# Computed outward shift of the neighbours, maximum shift of a host atom and defect formation energy of point defects in crystals that contain zinc

Each row is one of 12 point defects in crystals that contain zinc. The columns hold outward shift of the neighbours, maximum shift of a host atom and defect formation energy. The values come from SevenNet-0 calculations run in SevenNet.

```json
[
  {"crystal": "ZnCd3Se2S2", "crystal structure": "R3m", "defect": "Zn-on-Cd antisite (site 1 of 3), cell of 32 atoms", "mean outward shift of neighbours (Å)": -0.1, "max. shift of a host atom (Å)": 0.15, "defect formation energy (eV)": -0.1},
  {"crystal": "MgZnCd2O4", "crystal structure": "Pm", "defect": "O vacancy (next to 3 Cd and 1 Mg), cell of 31 atoms", "mean outward shift of neighbours (Å)": -0.1, "max. shift of a host atom (Å)": 0.33, "defect formation energy (eV)": 3.2},
  {"crystal": "ZnS", "crystal structure": "I-4m2", "defect": "Zn vacancy, −1% biaxial strain in the (001) plane, cell of 31 atoms", "mean outward shift of neighbours (Å)": -0.1, "max. shift of a host atom (Å)": 0.11, "defect formation energy (eV)": 1.6},
  {"crystal": "Y2ZnRh", "crystal structure": "P4/mmm", "defect": "Rh-on-Zn antisite, cell of 32 atoms", "mean outward shift of neighbours (Å)": -0.1, "max. shift of a host atom (Å)": 0.06, "defect formation energy (eV)": -0.8},
  {"crystal": "Zn3HgS4", "crystal structure": "Pm", "defect": "Zn vacancy (site 3 of 3), +2% biaxial strain in the (010) plane, cell of 31 atoms", "mean outward shift of neighbours (Å)": 0.0, "max. shift of a host atom (Å)": 0.16, "defect formation energy (eV)": 2.9},
  {"crystal": "MgZnSnO4", "crystal structure": "Imma", "defect": "O vacancy (next to 1 Mg, 2 Sn and 1 Zn), cell of 27 atoms", "mean outward shift of neighbours (Å)": 0.1, "max. shift of a host atom (Å)": 0.39, "defect formation energy (eV)": 5.1},
  {"crystal": "ZnSiAs2", "crystal structure": "I-42d", "defect": "As-on-Zn antisite, cell of 32 atoms", "mean outward shift of neighbours (Å)": 0.1, "max. shift of a host atom (Å)": 0.07, "defect formation energy (eV)": 0.9},
  {"crystal": "InGaZnO4", "crystal structure": "Imma", "defect": "In-on-Ga antisite, cell of 28 atoms", "mean outward shift of neighbours (Å)": 0.1, "max. shift of a host atom (Å)": 0.16, "defect formation energy (eV)": 0.9},
  {"crystal": "ZnGeAsN", "crystal structure": "P3m1", "defect": "As-on-Ge antisite, cell of 36 atoms", "mean outward shift of neighbours (Å)": 0.1, "max. shift of a host atom (Å)": 0.15, "defect formation energy (eV)": 0.4},
  {"crystal": "ZnCdO2", "crystal structure": "Cm", "defect": "Cd-on-Zn antisite (site 2 of 3), cell of 36 atoms", "mean outward shift of neighbours (Å)": 0.2, "max. shift of a host atom (Å)": 0.20, "defect formation energy (eV)": 0.9},
  {"crystal": "Mg5ZnO6", "crystal structure": "Cm", "defect": "Mg vacancy (site 5 of 5), cell of 35 atoms", "mean outward shift of neighbours (Å)": 0.2, "max. shift of a host atom (Å)": 0.22, "defect formation energy (eV)": 7.2},
  {"crystal": "MgZnO2", "crystal structure": "Cm", "defect": "Mg vacancy, −2% biaxial strain in the (10-10) plane, cell of 31 atoms", "mean outward shift of neighbours (Å)": 0.3, "max. shift of a host atom (Å)": 0.50, "defect formation energy (eV)": 7.8}
]
```

The defect formation energy ranges from −0.8 eV for the Rh-on-Zn antisite in Y2ZnRh to 7.8 eV for the Mg vacancy in MgZnO2. A larger maximum shift of a host atom tends to go with a higher defect formation energy. Compare the Zn-on-Cd antisite in ZnCd3Se2S2 with the As-on-Zn antisite in ZnSiAs2. The maximum shift of a host atom of the Zn-on-Cd antisite in ZnCd3Se2S2, 0.15 Å, is larger than the 0.07 Å of the As-on-Zn antisite in ZnSiAs2. The defect formation energy of the Zn-on-Cd antisite in ZnCd3Se2S2, −0.1 eV, is lower than the 0.9 eV of the As-on-Zn antisite in ZnSiAs2. This goes against the tendency. For the 4 crystals that contain magnesium, the defect formation energy averages 5.8 eV. For all others it averages 0.8 eV.

Defect energies use the pure elements as the reference for exchanged atoms. Every defect is neutral.